Computed density and density of states near the Fermi level for crystals that contain aluminium

The table lists the density and density of states near the Fermi level of 9 crystals that contain aluminium, all calculated with LAK in VASP.

```
crystal,density (g/cm³),DOS within 0.2 eV of the Fermi level (states/eV per atom)
AlWMo2 (Ama2),10.6,0.4
NbAl2Ni4Mo (P4/mmm),7.4,0.5
CrAlMo (I4mm),6.7,0.8
VAlMo (I4mm),6.4,0.5
AlSbAs2 (P-4m2),4.3,0.3
Li2AlPd (F-43m),4.3,0.4
SrAl2Ge2 (P-3m1),4.0,0.0
Al4GeC2 (R3m),3.4,0.2
SrAl2Si2 (P-3m1),2.9,0.0
```

The 4 crystals that contain molybdenum have a mean density of states near the Fermi level of 0.6 states/eV per atom, the others one of 0.2 states/eV per atom. The density and the density of states near the Fermi level tend to rise together: crystals with a higher density mostly show a higher density of states near the Fermi level. Compare AlWMo2 and CrAlMo. Although the density of AlWMo2 is higher (10.6 g/cm³ against 6.7 g/cm³), its density of states near the Fermi level (0.4 states/eV per atom) is lower than the 0.8 states/eV per atom of CrAlMo.